Results for elastic constant C13, product of resistivity and mean free path and transverse speed of sound of crystals of space group P4/mmm that contain iridium

This table contains 13 crystals of space group P4/mmm that contain iridium. Their elastic constant C13, product of resistivity and mean free path and transverse speed of sound were computed in VASP with PBEsol.

```
crystal   C13 (GPa)  resistivity × mean free path (×10⁻¹⁶ Ω m²)  transverse speed of sound (km/s)
NiIr3           250                                         4.9                             3.111
NiAgIr2         212                                         5.3                             2.396
NbIrRu2         244                                         5.6                             3.448
CuIr2W          232                                         5.9                             2.710
AgIr2W          189                                         6.2                             2.430
AlRh2Ir         201                                         6.9                             3.182
AlCo2Ir         208                                         6.9                             3.212
NbCu2Ir         181                                         7.0                             2.033
Al2Ir            85                                        11.7                             3.102
AlIr2W          209                                        13.6                             3.159
AlIrMo2         196                                        16.6                             3.079
Al2RhIr         178                                        17.7                             3.101
Al3RhIr2        171                                        21.7                             3.166
```

A tendency is seen for the elastic constant C13 to fall as the product of resistivity and mean free path rises: a larger product of resistivity and mean free path mostly goes with a lower elastic constant C13. This tendency is not followed by AlIr2W and AgIr2W. Although AlIr2W has the larger product of resistivity and mean free path (13.6 ×10⁻¹⁶ Ω m², compared with 6.2 ×10⁻¹⁶ Ω m² for AgIr2W), its elastic constant C13 of 209 GPa is higher than the 189 GPa of AgIr2W.

A deviation of the same kind is observed for AlIrMo2 relative to NbCu2Ir. The product of resistivity and mean free path of AlIrMo2 is larger, at 16.6 ×10⁻¹⁶ Ω m² against 7.0 ×10⁻¹⁶ Ω m², but a higher elastic constant C13 is obtained for it (196 GPa against 181 GPa). The 7 crystals that contain aluminium have a mean product of resistivity and mean free path of 13.6 ×10⁻¹⁶ Ω m². For the others, the mean is 5.8 ×10⁻¹⁶ Ω m².